This table lists the band gap and effective electron mass of 8 crystals of space group Imm2, calculated with AM05 in SIESTA. All geometries were relaxed with PBEsol first, and the values here were calculated on those. The mean atomic mass column comes straight from the chemical formula, not from the calculations.

```
crystal    band gap (eV)  electron mass (mₑ)  mean atomic mass (u)
BaHfAl2O6            3.8               1.436                  46.6
SrHfAl2O6            4.0               1.116                  41.6
ZnCdHgTe3            0.5               0.039                 126.9
ZnCdHgS3             0.9               0.104                  79.1
ScAlInN3             1.8               0.499                  38.1
CaHfAl2O6            4.1               1.112                  36.9
Si2GeSnO8            2.3               0.309                  31.3
HfSi2GeO8            2.5               0.372                  36.3
```

Crystals with a larger effective electron mass tend to have a larger band gap as well. BaHfAl2O6 doesn't follow this tendency: its effective electron mass is larger than that of CaHfAl2O6 (1.436 mₑ against 1.112 mₑ), yet its band gap is smaller (3.8 eV against 4.1 eV). The mean band gap is 3.3 eV across the 5 crystals that contain oxygen, compared with 1.1 eV across the others.